**Data on minimum direct gaps for crystals of four elements**

Using GPAW at the LDA level, we calculated the minimum direct gaps of 15 crystals of four elements. The table summarizes the results. The structures used here were obtained from an earlier relaxation with PBEsol. The mean atomic mass requires no calculation, as the formula determines it.

| crystal | mean atomic mass (u) | minimum direct gap (eV) |
|---|---|---|
| Ba2SrHf3O9 (P4/mmm) | 69.45 | 3.7 |
| NbTl3Se2S2 (Fmm2) | 116.01 | 1.5 |
| AlGa4BAs6 (Cm) | 63.85 | 0.2 |
| Sr2TaAlO6 (I4/m) | 47.92 | 3.6 |
| Mg2TiSnO6 (R3) | 31.12 | 3.2 |
| AlGaAg2O4 (Pc) | 47.06 | 0.6 |
| Si2GeSnO8 (P3m1) | 31.29 | 2.5 |
| Sr2TaInO6 (I4/m) | 56.70 | 4.1 |
| KLaHf2O6 (Amm2) | 63.10 | 3.6 |
| MgZnTeSe (Pmm2) | 74.06 | 1.1 |
| CsKHfF6 (P3m1) | 51.61 | 7.0 |
| ScNbPb2O6 (Amm2) | 64.83 | 2.6 |
| Rb2KTaO8 (I-42m) | 43.25 | 3.2 |
| AuSbTe2O8 (P2) | 58.49 | 0.6 |
| NaLaTi2O6 (P4/mmm) | 35.36 | 2.1 |

With 7.0 eV, CsKHfF6 shows the largest minimum direct gap. AlGa4BAs6 shows the smallest, with 0.2 eV. Knowing the mean atomic mass of a crystal in this table says little about its minimum direct gap.